**Computed density and band gap across crystals of space group I-4m2**

What follows is a table of density and band gap for 9 crystals of space group I-4m2, computed with r2SCAN in VASP. The column for mean atomic mass doesn't depend on the calculations at all, only on the formula.

```json
[
  {"crystal": "Zn4CdSe3S2", "density (g/cm³)": 4.98, "band gap (eV)": 1.8, "mean atomic mass (u)": 67},
  {"crystal": "Al3Ga2Sb5", "density (g/cm³)": 4.70, "band gap (eV)": 1.0, "mean atomic mass (u)": 83},
  {"crystal": "AlGa2PN2", "density (g/cm³)": 4.61, "band gap (eV)": 0.5, "mean atomic mass (u)": 38},
  {"crystal": "GeBiSbSe4", "density (g/cm³)": 6.32, "band gap (eV)": 0.0, "mean atomic mass (u)": 103},
  {"crystal": "Zr2Hf2CN2", "density (g/cm³)": 9.93, "band gap (eV)": 0.0, "mean atomic mass (u)": 83},
  {"crystal": "Au4NF", "density (g/cm³)": 13.43, "band gap (eV)": 0.0, "mean atomic mass (u)": 137},
  {"crystal": "GaPbBiTe4", "density (g/cm³)": 6.84, "band gap (eV)": 0.0, "mean atomic mass (u)": 142},
  {"crystal": "La2H2C", "density (g/cm³)": 3.68, "band gap (eV)": 0.0, "mean atomic mass (u)": 58},
  {"crystal": "SmGa3Ag", "density (g/cm³)": 7.71, "band gap (eV)": 0.0, "mean atomic mass (u)": 93}
]
```

There is a tendency for mean atomic mass and density to rise together: where the mean atomic mass is higher, the density is usually higher too. An exception shows up with GeBiSbSe4, whose mean atomic mass of 103 u is higher than that of Zr2Hf2CN2 (83 u). Its density, 6.32 g/cm³, is nonetheless lower than the 9.93 g/cm³ of Zr2Hf2CN2.

Although its atoms are heavier, GeBiSbSe4 is less dense than Zr2Hf2CN2, because they take up more room: 26.99 Å³ per atom against 13.85 Å³. Density is mean atomic mass over volume per atom, so the extra space outweighs the extra mass. Mean density: 9.32 g/cm³ for the 3 crystals that contain nitrogen, 5.71 g/cm³ for all the others.